What follows is a table of 7 point defects in crystals that contain chlorine. The maximum gap near the Fermi level and maximum atomic spin moment given for each were calculated in SIESTA 5.4.2 with PBE+D3(BJ). The geometry of each crystal comes from an earlier relaxation with PBEsol, which is a different method from the one used here.

```
crystal	crystal structure	defect	max. gap near the Fermi level (eV)	max. spin moment of an atom (μB)
Cs2BrCl	P4/mmm	S-doped, +1.2% biaxial strain in the (001) plane, cell of 32 atoms	4.02	0.881
Sr2H2BrCl	P4mm	S-doped, cell of 24 atoms	2.95	0.595
CsCl	CsCl type	F interstitial, cell of 33 atoms	4.57	0.359
AlH6ClO4	C2/c	Se-doped, cell of 48 atoms	3.87	0.830
Mg2NCl	R-3m	Mg vacancy, cell of 27 atoms	2.49	0.450
K4Br3Cl	Im-3m	S-doped, cell of 32 atoms	3.73	0.788
Ba2BrClF2	P4mm	O-doped, cell of 24 atoms	3.55	0.976
```

If one sorts the table by maximum gap near the Fermi level, the maximum atomic spin moment shows no clear pattern along the list. The maximum gap near the Fermi level spans a range from 2.49 eV for the Mg vacancy in Mg2NCl up to 4.57 eV for the F interstitial in CsCl.